The table covers 9 films with (110) faces that contain bismuth. For each one it lists the surface energy, electron affinity and ionisation energy, as calculated in VASP with r2SCAN.

\begin{tabular}{lrrrrr}
\hline
crystal & crystal structure & film & surface energy (J/m²) & electron affinity (eV) & ionisation energy (eV) \\
\hline
NbBiO4(110) & Cmc2\_1 & 11.3 Å & 0.5 & 3.684 & 6.7 \\
YPtBi(110) & half-Heusler & 4.8 Å & 1.0 & 3.377 & 3.5 \\
Na3Bi(110) & Fm-3m & 16.1 Å & 0.4 & 3.206 & 3.4 \\
Ba2FeBiO6(110) & Fm-3m & 8.7 Å & 0.8 & 4.165 & 5.1 \\
CdSiBi2(110) & I-42d & 6.9 Å & 0.4 & 4.445 & 4.5 \\
LaBiTe2O(110) & P4/nmm & 8.5 Å & 0.4 & 3.966 & 4.5 \\
BiVO4(110) & I4\_1/amd & 5.2 Å & 0.5 & 4.402 & 8.0 \\
BiAsSe(110) & Pnma & 5.2 Å & 0.3 & 3.229 & 4.4 \\
Ca2AuBi(110) & Heusler & 10.6 Å & 0.6 & 3.042 & 3.3 \\
\hline
\end{tabular}

- A larger electron affinity usually goes with a higher ionisation energy in this table. This is a tendency, and it has exceptions.
- CdSiBi2(110) and NbBiO4(110) run against this: CdSiBi2(110) has the larger electron affinity (4.445 eV against 3.684 eV), yet its ionisation energy is lower (4.5 eV against 6.7 eV).
- With 4.445 eV and 4.402 eV, CdSiBi2(110) and BiVO4(110) are almost equal in electron affinity, yet the ionisation energy is 4.5 eV for CdSiBi2(110) and 8.0 eV for BiVO4(110).